I calculated the volumes per atom of 9 crystals that contain boron with PBE+D3(BJ), using VASP, and the table lists the results. The mean atomic mass in the table is not a result of the calculations. It follows directly from the formula.

```
crystal              volume per atom (Å³)  mean atomic mass (u)
CePt3B (P4mm)                        16.0                 147.2
TiB2 (P6/mmm)                         8.3                  23.2
BC (P6_3/mmc)                         8.0                  11.4
CaB6 (Pm-3m)                         10.0                  15.0
HfB (rock salt)                      13.8                  94.7
HfB4 (P6_3/mmc)                       9.0                  44.3
ZrB (P4/mmm)                         16.6                  51.0
BAs (P4/mmm)                         12.6                  42.9
Be2B (antifluorite)                   7.6                   9.6
```

A higher mean atomic mass mostly goes with a larger volume per atom in this table. CePt3B has a higher mean atomic mass than ZrB (147.2 u against 51.0 u), yet its volume per atom is smaller: 16.0 Å³ against 16.6 Å³.